## Calculated density, Poisson's ratio, longitudinal speed of sound and elastic constant C44 for crystals that contain gallium

The table below lists the density, Poisson's ratio, longitudinal speed of sound and elastic constant C44 of 7 crystals that contain gallium, calculated with PET-OMAD-S in UPET 0.3.1.

| crystal | density (g/cm³) | Poisson's ratio | longitudinal speed of sound (km/s) | C44 (GPa) |
|---|---|---|---|---|
| GaCu3N (Pm-3m) | 7.6 | 0.402 | 4.7 | 19.7 |
| GaHgSe2 (R-3m) | 8.4 | 0.344 | 3.4 | 21.5 |
| Y2Sc3GaN6 (R3) | 4.6 | 0.324 | 7.0 | 98.5 |
| Al3GaIn4N8 (P3m1) | 5.7 | 0.307 | 6.6 | 58.0 |
| AlGa2SbP2 (I-4m2) | 4.3 | 0.276 | 5.2 | 46.3 |
| Al2GaP3 (I-4m2) | 2.9 | 0.274 | 6.9 | 56.4 |
| GaAlAs2 (I-42d) | 4.5 | 0.263 | 5.1 | 48.5 |

The density ranges from 2.9 g/cm³ for Al2GaP3 up to 8.4 g/cm³ for GaHgSe2. As a rule, the Poisson's ratio and the density go up together here, though not in every case. It does not hold for GaCu3N and GaHgSe2. Here the crystal with the higher Poisson's ratio, GaCu3N (0.402 against 0.344), is also the one whose density is lower (7.6 g/cm³ against 8.4 g/cm³). The 4 crystals that contain aluminium have a mean density of 4.3 g/cm³, the others one of 6.9 g/cm³.